The table lists the bulk modulus, shear modulus and elastic constant C33 of 12 crystals of space group P-6m2, which we calculate with SevenNet-0 in SevenNet 0.13.0.

```
crystal      bulk modulus (GPa)  shear modulus (GPa)  C33 (GPa)
Zr3MoN4                     240                   79      432.7
Mn3Al3Rh2                   138                   42      240.1
NiRu5                       281                   26      359.9
TaNbCN                      279                  121      651.7
In3Cu5                       97                   15      136.8
TiMo2CN2                    309                   99      665.1
NbMoN2                      306                   70      592.9
ZrNb3N4                     305                   96      490.2
Na2LiSbO4                    54                   13       54.6
Al5CuAg                      88                   21      148.4
LiMn6In3Sb3                  64                   23      139.6
Zn2PBr                       54                   17       99.0
```

The elastic constant C33 spans from 54.6 GPa for Na2LiSbO4 to 665.1 GPa for TiMo2CN2. Crystals with a higher shear modulus mostly have a higher elastic constant C33 as well. A comparison of Zr3MoN4 and NbMoN2 runs against this tendency. Zr3MoN4 has the higher shear modulus of the two (79 GPa against 70 GPa), while its elastic constant C33 (432.7 GPa) is lower than that of NbMoN2 (592.9 GPa).